The minimum direct gap and electron affinity of 14 films that contain aluminium are listed below. They were computed with GPAW, using PBEsol+D3(BJ). The geometry of each crystal was relaxed beforehand, using r2SCAN.

```
crystal             crystal structure    film  minimum direct gap (eV)  electron affinity (eV)
Al2O3(001)                       C2/m  10.9 Å                      2.9                    3.70
AlBN2(11-20)                     P3m1   8.6 Å                      2.8                    2.40
Al3As2P(100)                    I-4m2   4.0 Å                      2.2                    3.58
AlGa2As2P(010)                     Cm   4.0 Å                      1.9                    3.73
AlN(10-10)                   P6_3/mmc  17.2 Å                      1.9                    2.71
AlGaInN3(001)                    P2_1   9.8 Å                      1.6                    4.49
AlIn2P3(010)                       Cc  10.5 Å                      1.4                    3.91
Al3GaIn2As3P3(010)                 Cm  12.1 Å                      1.4                    4.13
Al4GaP5(100)                     Imm2   7.8 Å                      1.4                    4.32
Al2SbAs(11-20)                    R3m  10.5 Å                      1.0                    4.49
AlGaInAs3(10-10)               P6_3mc  10.6 Å                      0.8                    4.05
Al2InP3(11-20)                   P3m1   6.0 Å                      0.6                    4.87
AlInSbP(11-20)                    R3m   6.4 Å                      0.5                    4.61
Al2GaAs2P(11-20)                 P3m1   5.9 Å                      0.5                    5.01
```

- The table shows an inverse link. A larger minimum direct gap mostly comes with a smaller electron affinity.
- The tendency fails for AlGaInN3(001) and AlGaInAs3(10-10). Of the two, AlGaInN3(001) has the larger minimum direct gap, with 1.6 eV against 0.8 eV. But the electron affinity of AlGaInN3(001) is larger: 4.49 eV against 4.05 eV.
- The mean electron affinity is 3.20 eV for the 3 crystals that contain nitrogen. It is 4.22 eV for the remaining crystals.
- The electron affinity is largest for Al2GaAs2P(11-20), with 5.01 eV. It is smallest for AlBN2(11-20), with 2.40 eV.